The values in the table are the volume per atom and density of states near the Fermi level of 6 crystals of space group P6_3/mmc, each calculated with PBEsol in the unnamed code.

```
crystal  volume per atom (Å³)  DOS within 0.2 eV of the Fermi level (states/eV per atom)
NbIr3                  14.618                                                      0.347
Ni3Si                  10.389                                                      0.602
TlAuS2                 20.543                                                      0.679
Ni3Ge                  10.959                                                      0.665
Ni3Sn                  12.420                                                      0.599
ZrAs                   19.860                                                      0.307
```

No crystal in the table exceeded the density of states near the Fermi level of TlAuS2, which came to 0.679 states/eV per atom, and none fell below the 0.307 states/eV per atom of ZrAs. Knowing the volume per atom of a crystal here said little about its density of states near the Fermi level. The mean density of states near the Fermi level was 0.622 states/eV per atom for the 3 crystals that contain nickel and 0.444 states/eV per atom for the remainder.